**Calculated net spin moment per atom and formation energy of crystals of three elements**

We calculated the net spin moment per atom and formation energy of 15 crystals of three elements with PBE, using GPAW 26.7.0, and collect the results here. The mean atomic mass is included for reference and follows from the formula, not from any calculation.

\begin{tabular}{lrrrr}
\hline
crystal & structure & mean atomic mass (u) & net moment per atom (μB) & formation energy (eV/atom) \\
\hline
MnCrO2 & I4\_1/amd & 34.7 & 2.118 & -1.0977 \\
Fe2Co3Ni & Cm & 57.9 & 1.837 & 0.0196 \\
Mn5CdTe6 & C2/m & 96.1 & 1.668 & -0.0576 \\
LaMnCo & Imma & 84.3 & 1.041 & 0.0542 \\
CrAgSe2 & R-3m & 79.5 & 0.750 & -0.3045 \\
MnCrP & P4/nmm & 46.0 & 0.733 & -0.4108 \\
Na2MnCl4 & Pbam & 34.7 & 0.714 & -1.5249 \\
V3Fe3Sn2 & P-6m2 & 69.7 & 0.682 & 0.0027 \\
TaCrO4 & Cmmm & 49.5 & 0.500 & -2.4280 \\
CoCu2Ag & P4/mmm & 73.5 & 0.419 & 0.1833 \\
CoNi2Sn & F-43m & 73.8 & 0.334 & -0.0064 \\
TiCr2Ge6 & C222 & 65.3 & 0.222 & -0.0768 \\
YTiO3 & R-3c & 37.0 & 0.199 & -3.1289 \\
Zn2NiPt3 & C2/m & 129.1 & 0.116 & -0.3952 \\
Mn2AlAu & P4/mmm & 83.5 & 0.000 & -0.0553 \\
\hline
\end{tabular}

In this table, MnCrO2 has the largest net spin moment per atom, at 2.118 μB, and Mn2AlAu the smallest, at 0.000 μB. Across the table, the mean atomic mass does not follow the net spin moment per atom in any obvious way.